# Results for crystals of space group Cm that contain sulfur: volume per atom, band gap and formation energy

Below are volume per atom, band gap and formation energy for 11 crystals of space group Cm that contain sulfur. These are calculated values, obtained with LDA in CP2K 2026.2. Unlike the other columns, the mean atomic mass follows directly from the formula.

```
crystal         mean atomic mass (u)  volume per atom (Å³)  band gap (eV)  formation energy (eV/atom)
Co3Ni3Sn4Te2S2                    82                 16.46           0.00                      −0.174
MoSnS4                            57                 18.93           0.00                      −0.485
MgZn2CdSeS3                       55                 21.74           1.52                      −0.909
Ga4Se3S                           68                 22.92           0.90                      −0.613
Al4Se3S                           47                 23.19           1.08                      −0.781
GePbS3                            75                 23.37           0.00                      −0.325
Hg4SeS3                          122                 25.59           0.00                      −0.249
In4Se3S                           91                 27.41           0.33                      −0.528
Cd4TeSe2S                         96                 28.14           0.18                      −0.500
Mg2CdHg2Te3S2                    101                 29.13           0.28                      −0.557
PbTe3S                           124                 30.23           0.00                      −0.065
```

The formation energy ranges from −0.909 eV/atom for MgZn2CdSeS3 to −0.065 eV/atom for PbTe3S. In most cases, the crystal with the larger band gap has the lower formation energy. The tendency does not hold for In4Se3S and Mg2CdHg2Te3S2. Here In4Se3S has the larger band gap, 0.33 eV against 0.28 eV, but a higher formation energy, −0.528 eV/atom against −0.557 eV/atom. Consider Al4Se3S −0.781 eV/atom, Ga4Se3S −0.613 eV/atom, In4Se3S −0.528 eV/atom. Only one element differs, moving down a group, and the formation energy rises throughout. Splitting the table, the 6 crystals that contain selenium average −0.597 eV/atom in formation energy. The others average −0.321 eV/atom.